## Computed minimum direct gaps for a set of crystals that contain tellurium

We calculated the minimum direct gaps of 9 crystals that contain tellurium at the LAK level with VASP 6.6.1. The values are listed in the table below. The atomic positions and cell parameters used were those obtained from a previous r2SCAN relaxation. The mean atomic mass listed in the table is not a calculated quantity but follows directly from the chemical formula.

```
crystal,mean atomic mass (u),minimum direct gap (eV)
Ba2CdTe3 (Pnma),128,1.95
Sc4TeSeO4 (Cmmm),45,1.46
CdPb2Te2Se (I4/mmm),143,1.30
GeTe (R3m),100,0.71
NaBiTe2 (I4_1/amd),122,0.61
GeBi2Te2S2 (Cm),116,0.46
Hf2Sn2TeS7 (Cm),79,0.39
Ge2BiSbTe5 (Cm),124,0.24
Y4Sb2Te3 (P-43m),109,0.16
```

Across the table, the minimum direct gap is largest for Ba2CdTe3 (1.95 eV) and smallest for Y4Sb2Te3 (0.16 eV). We find no consistent trend linking the minimum direct gap to the mean atomic mass among the entries listed.

These results do not establish that every crystal considered can be produced, and a number of them remain purely hypothetical.